# Calculated maximum zone-centre phonon frequency without LO shift, minimum optical phonon frequency and mean nearest-neighbour distance of crystals of space group P-43m

Calculations with PET-MAD-S 1.6 in UPET provided the maximum zone-centre phonon frequency without LO shift, minimum optical phonon frequency and mean nearest-neighbour distance of the 11 crystals of space group P-43m listed here. The mean atomic mass is not a calculated result but follows directly from the formula.

| crystal | mean atomic mass (u) | max. phonon at Γ, no LO shift (cm⁻¹) | min. optical phonon at Γ (cm⁻¹) | mean nearest-neighbour distance (Å) |
|---|---|---|---|---|
| CdHg3Se4 | 129 | 172 | 12.68 | 2.67 |
| ZnCd3Se4 | 90 | 192 | 42.59 | 2.54 |
| Hf4PdPt3Ge4 | 141 | 211 | 88.24 | 2.64 |
| Ta3SiGe4 | 108 | 302 | 22.57 | 2.46 |
| VHgPb3P4 | 111 | 373 | 40.73 | 2.56 |
| Si5Ge3 | 45 | 466 | 111.22 | 2.38 |
| InB3Sb4 | 79 | 536 | 77.25 | 2.39 |
| Ti4Ge3C | 53 | 590 | −74.98 | 2.20 |
| InB3As4 | 56 | 607 | 102.73 | 2.20 |
| InB3P4 | 34 | 668 | 142.79 | 2.10 |
| Ta4GeC3 | 104 | 699 | 96.75 | 2.16 |

In this set, InB3P4 has the smallest mean nearest-neighbour distance, 2.10 Å, and CdHg3Se4 the largest, 2.67 Å. As a tendency, the maximum zone-centre phonon frequency without LO shift is lower for the crystals with a larger mean nearest-neighbour distance. The tendency fails for Hf4PdPt3Ge4 and ZnCd3Se4. Although Hf4PdPt3Ge4 has the larger mean nearest-neighbour distance, 2.64 Å against 2.54 Å, its maximum zone-centre phonon frequency without LO shift of 211 cm⁻¹ is higher than the 192 cm⁻¹ of ZnCd3Se4. Along InB3P4 2.10 Å, InB3As4 2.20 Å, InB3Sb4 2.39 Å, where a single element moves down its group, the mean nearest-neighbour distance grows at each step. Where the table lists a negative phonon frequency, the mode is imaginary. The corresponding structure is therefore not stable in this form.